## Calculated band gap and effective electron mass of crystals of three elements

Band gap and effective electron mass, calculated with r2SCAN+D3(BJ) in VASP, for 15 crystals of three elements. Values are below. Relaxation was done separately, with PBEsol. Mean atomic mass here is a formula value, not an output of the runs.

```
crystal	band gap (eV)	mean atomic mass (u)	electron mass (mₑ)
InB3N4 (P-43m)	3.9	25.4	0.840
Ge2CO6 (C222)	4.2	28.1	0.475
GeSeS (I2_12_12_1)	2.0	61.2	0.518
LaCuO2 (R-3m)	2.8	58.6	0.725
Li4GeO4 (Cmcm)	5.0	18.3	0.574
CdPbTe2 (P3m1)	0.9	143.7	0.318
SrCaO2 (Pnma)	3.7	39.9	0.611
Ge2SeS3 (C2)	2.4	53.4	0.687
Ge5PbC6 (P3m1)	1.2	53.5	0.400
GaInN2 (Cm)	0.8	53.1	0.097
Al3Sb2As (I-4m2)	1.3	66.6	0.198
Mg2Zn3O5 (Imm2)	2.1	32.5	0.277
CsGeBr3 (R3m)	0.7	89.1	0.135
AlIn4Sb5 (R3m)	0.4	109.5	0.028
MgSiO3 (C2/m)	5.4	20.1	0.398
```

InB3N4 has the largest effective electron mass in the table, 0.840 mₑ. AlIn4Sb5 has the smallest, 0.028 mₑ. Where the band gap is larger, the effective electron mass is mostly larger as well. MgSiO3 and Ge2SeS3 go against this. Band gap: 5.4 eV for MgSiO3, 2.4 eV for Ge2SeS3. Effective electron mass: 0.398 mₑ for MgSiO3, 0.687 mₑ for Ge2SeS3. So MgSiO3 has the larger band gap but the smaller effective electron mass.